Crystals that contain lead and their calculated Young's modulus, bulk modulus and Poisson's ratio

For 16 crystals that contain lead the table gives Young's modulus, bulk modulus and Poisson's ratio. The numbers were calculated with rev-vdW-DF2, run in VASP.

```
crystal	Young's modulus (GPa)	bulk modulus (GPa)	Poisson's ratio
SnPbO2 (P4mm)	50.66	36.46	0.268
Pb4Te3Se (Pm-3m)	64.06	43.30	0.253
MgPb2S3 (P-3m1)	83.07	63.67	0.282
MgPbO2 (P4mm)	39.26	32.60	0.298
Ag2PbSbI (P3m1)	18.87	33.72	0.407
Pb4Se3S (Pmm2)	70.21	49.09	0.262
PbS (NiAs type)	66.84	54.55	0.296
ZrPbBr6 (P312)	11.40	10.53	0.320
SnPbBr6 (P312)	7.04	8.90	0.368
Pb4TeSe3 (Pm-3m)	67.48	47.36	0.263
PbO (P4/nmm)	43.17	35.60	0.298
PbTiO3 (P4mm)	119.79	80.58	0.252
GePbO2 (P4mm)	50.92	42.28	0.299
PbSe (NiAs type)	59.98	48.45	0.294
SiPbC2 (P-6m2)	62.83	64.67	0.338
Pb2TeSe (P4/mmm)	65.66	45.28	0.258
```

The bulk modulus spans from SnPbBr6, at 8.90 GPa, to PbTiO3, at 80.58 GPa. On the whole, the crystals with a higher bulk modulus are also the ones with a higher Young's modulus. Take SiPbC2 and Pb4TeSe3: the bulk modulus is higher for SiPbC2 (64.67 GPa against 47.36 GPa), but the Young's modulus is lower (62.83 GPa against 67.48 GPa).